The table below lists mean nearest-neighbour distance and surface energy for 14 films with (100) faces. All values were calculated with MACE-MPA-0 in MACE.

| crystal | crystal structure | film | mean nearest-neighbour distance (Å) | surface energy (J/m²) |
|---|---|---|---|---|
| Hf3Ge2(100) | P4/mbm | 3.6 Å | 2.8070 | 2.04 |
| TiTaRu2(100) | Pmma | 8.9 Å | 2.6394 | 2.00 |
| Ni2Rh3(100) | C2/m | 3.8 Å | 2.5119 | 1.99 |
| HfO2(100) | C2/m | 12.6 Å | 1.9916 | 1.62 |
| Ni2SiGe(100) | Pmn2_1 | 8.4 Å | 2.3051 | 1.58 |
| TaWSi2Ge2(100) | C2/m | 8.2 Å | 2.5894 | 1.53 |
| LaNiBN(100) | P4/nmm | 5.6 Å | 1.8580 | 1.47 |
| Ti4O5(100) | I4/m | 10.0 Å | 2.0004 | 1.15 |
| LaNi2SiSn(100) | I4mm | 8.5 Å | 2.4560 | 1.11 |
| SrZrO3(100) | Pnma | 11.8 Å | 2.1383 | 1.07 |
| TaZn2N3(100) | Cmc2_1 | 9.7 Å | 1.9506 | 0.90 |
| MgZn3Cd2O6(100) | C2 | 15.2 Å | 2.0096 | 0.79 |
| SiO2(100) | I4_1/amd | 3.5 Å | 1.7027 | 0.72 |
| BaSeO4(100) | Pnma | 13.7 Å | 1.8484 | 0.58 |

Hf3Ge2(100) shows the largest mean nearest-neighbour distance in the table, at 2.8070 Å, while SiO2(100) shows the smallest, at 1.7027 Å. Crystals with a higher surface energy tend to have a larger mean nearest-neighbour distance as well. For HfO2(100) and LaNi2SiSn(100) the pattern is reversed: HfO2(100) leads in surface energy (1.62 J/m² against 1.11 J/m²), yet its mean nearest-neighbour distance is smaller (1.9916 Å against 2.4560 Å).